**Table of outward shift of the neighbours, defect formation energy and maximum shift of a host atom across point defects in crystals that contain aluminium**

Using PBEsol in VASP, we computed the outward shift of the neighbours, defect formation energy and maximum shift of a host atom of 9 point defects in crystals that contain aluminium. The table summarizes what came out.

```
crystal	crystal structure	defect	mean outward shift of neighbours (Å)	defect formation energy (eV)	max. shift of a host atom (Å)
AlGaInP3	Cm	In-on-P antisite (next to 2 Al, 1 Ga and 1 In), +1.6% biaxial strain in the (100) plane, cell of 36 atoms	0.2	3.345	0.3
Zr6AlSn	Pm-3	Zr vacancy, cell of 31 atoms	0.0	1.986	0.3
Al3Cu2	Immm	Cu vacancy, cell of 34 atoms	0.0	0.485	0.1
MgAl2	P-3m1	Mg vacancy, cell of 23 atoms	0.0	0.833	0.1
Al2RhIr	P4/mmm	Ir vacancy, cell of 31 atoms	-0.1	1.633	0.1
AlGa7P8	P3m1	Al-on-P antisite (site 1 of 8), cell of 48 atoms	0.1	2.975	0.1
Al2InB5N8	I-4m2	In-on-Al antisite, cell of 32 atoms	0.2	4.886	0.2
LaAlO3	R-3c	La vacancy, cell of 39 atoms	0.1	12.521	0.3
ScAl2InN4	P2/m	N vacancy (next to 3 Al, 1 In and 2 Sc), cell of 31 atoms	0.1	3.466	0.3
```

In most rows, a larger outward shift of the neighbours is paired with a higher defect formation energy. Treat this as a tendency, not a rule. A counterexample: the In-on-P antisite in AlGaInP3 (outward shift of the neighbours 0.2 Å, defect formation energy 3.345 eV) and the La vacancy in LaAlO3 (outward shift of the neighbours 0.1 Å, defect formation energy 12.521 eV). The outward shift of the neighbours of the In-on-P antisite in AlGaInP3 is larger, yet its defect formation energy is lower. A second exception is the Cu vacancy in Al3Cu2, which has a larger outward shift of the neighbours than the Ir vacancy in Al2RhIr (0.0 Å against -0.1 Å), yet its defect formation energy is lower than that of the Ir vacancy in Al2RhIr (0.485 eV against 1.633 eV). Of the crystals listed, the La vacancy in LaAlO3 has the highest defect formation energy (12.521 eV) and the Cu vacancy in Al3Cu2 has the lowest defect formation energy (0.485 eV).

The defect energies are for neutral defects, with atoms exchanged against the pure elements.